**Films that contain tellurium: ionisation energy, electron affinity and band gap**

The values in the following table, the ionisation energy, electron affinity and band gap of 14 films that contain tellurium, were obtained from PBEsol calculations in VASP. Before these calculations, the structures were relaxed with PBE, which is not the method used for the values themselves.

\begin{tabular}{lrrrrr}
\hline
crystal & crystal structure & film & ionisation energy (eV) & electron affinity (eV) & band gap (eV) \\
\hline
KScTeS(11-20) & R3m & 8.1 Å & 4.470 & 2.896 & 1.575 \\
TlMo3Te3(0001) & P6\_3/m & 9.2 Å & 4.521 & 4.340 & 0.182 \\
Sn3Te2(010) & P2\_1/m & 4.0 Å & 4.682 & 4.417 & 0.265 \\
Pb3Te2S(10-10) & P-3m1 & 7.8 Å & 4.686 & 4.143 & 0.543 \\
PtTeSe(11-20) & P3m1 & 3.9 Å & 4.732 & 4.223 & 0.509 \\
Li6TeO6(10-11) & R-3 & 15.0 Å & 4.927 & 2.253 & 2.675 \\
PdTe2(001) & Pa-3 & 6.8 Å & 4.938 & 4.767 & 0.172 \\
Ge3TeSeS(010) & Cm & 8.0 Å & 4.985 & 4.258 & 0.727 \\
Zn4CdTe5(100) & I-4m2 & 6.6 Å & 5.225 & 3.684 & 1.541 \\
ZnTe(11-20) & wurtzite & 10.9 Å & 5.339 & 3.552 & 1.787 \\
Cd2TeSe(11-20) & P3m1 & 9.1 Å & 5.622 & 4.185 & 1.437 \\
ZnBe3TeSe2S(010) & Cm & 15.2 Å & 5.750 & 4.112 & 1.638 \\
TeO2(010) & P2\_12\_12\_1 & 5.1 Å & 5.939 & 2.914 & 3.025 \\
Cs2TeCl6(111) & Fm-3m & 6.2 Å & 6.131 & 3.305 & 2.825 \\
\hline
\end{tabular}

Among these crystals, Li6TeO6(10-11) has the smallest electron affinity, 2.253 eV, and PdTe2(001) the largest, 4.767 eV. The electron affinity and the band gap largely run against each other: a larger electron affinity usually comes with a smaller band gap.

Not every pair fits, however. Compared with KScTeS(11-20), ZnTe(11-20) has the larger electron affinity, 3.552 eV against 2.896 eV, and still its band gap of 1.787 eV is larger than the 1.575 eV of KScTeS(11-20). For KScTeS(11-20) and TeO2(010), the electron affinities nearly agree at 2.896 eV and 2.914 eV, while the band gaps, 1.575 eV and 3.025 eV, are clearly apart.